We calculated band gaps for 15 crystals of space group P-4m2 that contain oxygen with PBE, using SIESTA, and put the results in the table below. For the structures, we started from ones relaxed with PBEsol. The mean atomic mass is fixed by the formula alone and isn't an output of the calculations.

```
crystal           mean atomic mass (u)  band gap (eV)
TaAlO4                            45.3           3.06
ScTaO4                            48.3           2.56
ZrTiO4                            33.8           2.40
YTaO4                             55.6           2.37
NbAlO4                            30.6           2.21
LaTaO4                            64.0           2.02
Zr2HfSiO8                         43.1           1.71
ZrGeO4                            38.0           1.00
ZrNbO4                            41.4           0.00
Ti3NbO8                           30.4           0.00
HfNbO4                            55.9           0.00
Zr2HfNbO8                         48.5           0.00
Hf3NbO8                           63.0           0.00
Ba2Sr2HfTi2NbO12                  50.5           0.00
Hf2TiMoO8                         52.4           0.00
```

If you try to line up band gap against mean atomic mass here, no pattern really shows up. With band gap at 2.40 eV and 2.37 eV, ZrTiO4 and YTaO4 are practically twins there, but not in mean atomic mass, where they have 33.8 u and 55.6 u. Take the 4 crystals that contain tantalum: mean band gap 2.50 eV. The others: mean band gap 0.67 eV.